### Computed elastic constant C12, band gap, mean nearest-neighbour distance and density across crystals that contain tellurium

In this experiment the elastic constant C12, band gap, mean nearest-neighbour distance and density of 13 crystals that contain tellurium were computed with r2SCAN, and the unnamed code was used for all runs. The table collects the results.

| crystal | structure | C12 (GPa) | band gap (eV) | mean nearest-neighbour distance (Å) | density (g/cm³) |
|---|---|---|---|---|---|
| ThTe | rock salt | 19.19 | 0.00 | 3.1603 | 9.46 |
| ThInTe | P4/nmm | 72.43 | 0.00 | 3.1659 | 8.81 |
| ThSbTe | P4/nmm | 63.23 | 0.00 | 3.2414 | 8.80 |
| HgCdTe2 | R3m | 31.09 | 0.15 | 2.8415 | 6.67 |
| CdTe | P3_221 | 29.28 | 0.60 | 2.8702 | 6.34 |
| La3Te2S | I4/mmm | 61.90 | 0.00 | 2.9998 | 6.19 |
| GeTe | R3m | 19.36 | 0.60 | 2.8144 | 5.94 |
| GaInCdTe4 | I-4 | 21.75 | 1.46 | 2.6971 | 5.59 |
| NaAgTe | P4/nmm | 10.14 | 0.96 | 3.0122 | 5.58 |
| MgZn2Te3 | P3m1 | 30.49 | 1.88 | 2.6700 | 4.92 |
| MgTe | NiAs type | 37.65 | 1.40 | 2.9748 | 4.79 |
| Mg2Cd2TeSe3 | P3m1 | 38.62 | 1.50 | 2.6272 | 4.52 |
| CaAl2Te4 | P-42m | 34.22 | 1.61 | 2.7012 | 3.88 |

No crystal here exceeds ThInTe in elastic constant C12, which reaches 72.43 GPa, and none falls below NaAgTe, which comes to 10.14 GPa. For this set of crystals, knowing the band gap says little about the elastic constant C12. For the 3 crystals that contain thorium, the elastic constant C12 averages 51.62 GPa. The others average 31.45 GPa.